The following table holds 10 crystals that contain tin. For each of them the formation energy, density and effective hole mass were calculated with PBE, and the program used was GPAW.

| crystal | structure | formation energy (eV/atom) | density (g/cm³) | hole mass (mₑ) |
|---|---|---|---|---|
| RbTlSn2I6 | P4/mmm | -0.7994 | 4.38 | 0.05 |
| SiSn | zinc blende | 0.1461 | 4.37 | 0.06 |
| CsSnICl2 | P4/mmm | -1.3420 | 3.71 | 0.08 |
| Ge5SnTe4Se2 | Cm | -0.1642 | 5.81 | 0.22 |
| TaSn2BiO6 | Fm-3m | -1.4675 | 7.63 | 0.33 |
| Si5GeSnC5 | R3 | 0.1167 | 4.19 | 0.58 |
| Li2ZnSnS4 | I-4 | -0.9175 | 3.09 | 0.61 |
| Hf4SiGeSn2O16 | Pmmm | -2.5781 | 7.68 | 1.75 |
| In2GeSnO7 | Cm | -1.5412 | 5.62 | 2.20 |
| Na2SrSnO4 | P-6m2 | -1.7423 | 3.98 | 2.91 |

As a rule of thumb, a higher formation energy goes with a smaller effective hole mass in this table, with some exceptions. Si5GeSnC5 and CsSnICl2 go against this. Although Si5GeSnC5 has the higher formation energy of the two (0.1167 eV/atom and -1.3420 eV/atom), its effective hole mass of 0.58 mₑ is larger than the 0.08 mₑ of CsSnICl2. The effective hole mass is largest for Na2SrSnO4, at 2.91 mₑ, and smallest for RbTlSn2I6, at 0.05 mₑ.